The following 12 crystals with the spinel structure were calculated with PET-OMat-S in UPET 0.3.1, and the table gives their mean nearest-neighbour distance, Poisson's ratio, shear modulus and longitudinal speed of sound.

| crystal | mean nearest-neighbour distance (Å) | Poisson's ratio | shear modulus (GPa) | longitudinal speed of sound (km/s) |
|---|---|---|---|---|
| Mg2TiO4 | 1.9274 | 0.29 | 71.7 | 8.3 |
| Mn2SiO4 | 1.8313 | 0.30 | 75.8 | 7.7 |
| ZnIn2S4 | 2.4722 | 0.31 | 29.6 | 4.8 |
| In2FeS4 | 2.4285 | 0.31 | 29.9 | 4.9 |
| TiNi2O4 | 1.9186 | 0.32 | 74.6 | 7.4 |
| Ga2FeO4 | 2.0296 | 0.33 | 64.3 | 6.7 |
| Ni2AgTe4 | 2.6290 | 0.36 | 19.2 | 3.5 |
| MnGa2O4 | 2.0390 | 0.36 | 48.1 | 6.4 |
| AlCd2O4 | 1.9579 | 0.39 | 31.5 | 5.4 |
| Cr2NiSe4 | 2.3833 | 0.39 | 18.0 | 4.1 |
| SiSn2O4 | 1.9168 | 0.40 | 24.8 | 5.3 |
| MnNi2O4 | 1.9629 | 0.45 | 14.9 | 5.6 |

A larger mean nearest-neighbour distance mostly goes with a lower longitudinal speed of sound in this set. Ga2FeO4 and SiSn2O4 do not follow this tendency. Ga2FeO4 has the larger mean nearest-neighbour distance (2.0296 Å against 1.9168 Å), but its longitudinal speed of sound (6.7 km/s) is higher than that of SiSn2O4 (5.3 km/s). Ni2AgTe4 has the largest mean nearest-neighbour distance in this set (2.6290 Å). The smallest value is that of Mn2SiO4 (1.8313 Å).